### Computed density, effective hole mass and effective electron mass of crystals of space group C2/m

In this experiment 11 crystals of space group C2/m were calculated with PBE in Quantum ESPRESSO, and their density, effective hole mass and effective electron mass are set out below.

| crystal | density (g/cm³) | hole mass (mₑ) | electron mass (mₑ) |
|---|---|---|---|
| Y4AlN5 | 5.5 | 0.416 | 0.24 |
| Sc2Al2GaN5 | 4.7 | 0.479 | 0.47 |
| Sc4InN5 | 5.1 | 0.515 | 0.42 |
| Bi4PClO4 | 8.2 | 0.575 | 0.20 |
| MgGeO2 | 3.2 | 1.451 | 0.79 |
| Na2LaYO4 | 4.5 | 1.512 | 0.45 |
| LuGaO3 | 8.0 | 2.370 | 0.36 |
| ScInO3 | 5.3 | 2.807 | 0.41 |
| TiO2 | 3.6 | 3.716 | 2.03 |
| Al4GeO8 | 3.8 | 4.168 | 0.41 |
| NaBiO2 | 6.1 | 5.065 | 0.51 |

No crystal in the table exceeds Bi4PClO4 in density (8.2 g/cm³), and none falls below MgGeO2 (3.2 g/cm³). The density and the effective electron mass broadly run against each other: crystals whose density is higher mostly have a smaller effective electron mass. The tendency fails for NaBiO2 relative to Al4GeO8: the density is higher for NaBiO2 (6.1 g/cm³, as against 3.8 g/cm³), whereas the effective electron mass is larger (0.51 mₑ, as against 0.41 mₑ). With PBE, volumes are generally somewhat overestimated, which makes the densities slightly too low.